### Table of transverse speed of sound, refractive index, lattice thermal conductivity at 300 K and birefringence for crystals of space group I-4

Calculations with PBEsol in VASP gave the transverse speed of sound, refractive index, lattice thermal conductivity at 300 K and birefringence of 8 crystals of space group I-4, which are listed in the table.

| crystal | transverse speed of sound (km/s) | long-wavelength refractive index | lattice thermal conductivity at 300 K (W/(m K)) | birefringence, extraordinary less ordinary index |
|---|---|---|---|---|
| InAsS4 | 1.731 | 2.51 | 1.55 | 0.09 |
| LiAlGeO4 | 3.216 | 1.69 | 10.87 | 0.03 |
| AlAsO4 | 2.510 | 1.56 | 6.90 | 0.01 |
| LiBePS4 | 2.995 | 2.29 | 6.66 | 0.00 |
| AlNO4 | 3.192 | 1.66 | 7.59 | -0.01 |
| BPS4 | 3.340 | 2.57 | 16.34 | -0.02 |
| Zr2SiGeO8 | 4.130 | 2.18 | 10.75 | -0.04 |
| YAl2InN4 | 3.419 | 2.50 | 21.08 | -0.06 |

- Of all entries, Zr2SiGeO8 had the highest transverse speed of sound, at 4.130 km/s, and InAsS4 the lowest, at 1.731 km/s.
- A higher transverse speed of sound tended to go with a higher lattice thermal conductivity at 300 K in this table.
- Zr2SiGeO8 and BPS4 did not fit this. The transverse speed of sound of Zr2SiGeO8 was higher (4.130 km/s against 3.340 km/s), but its lattice thermal conductivity at 300 K, 10.75 W/(m K), was lower than the 16.34 W/(m K) of BPS4.
- Averaged over the 3 crystals that contain sulfur, the transverse speed of sound was 2.689 km/s. For the remaining crystals the mean was 3.293 km/s.

Calculations of this kind do not show whether a crystal can be made, and some of the crystals here exist only on paper.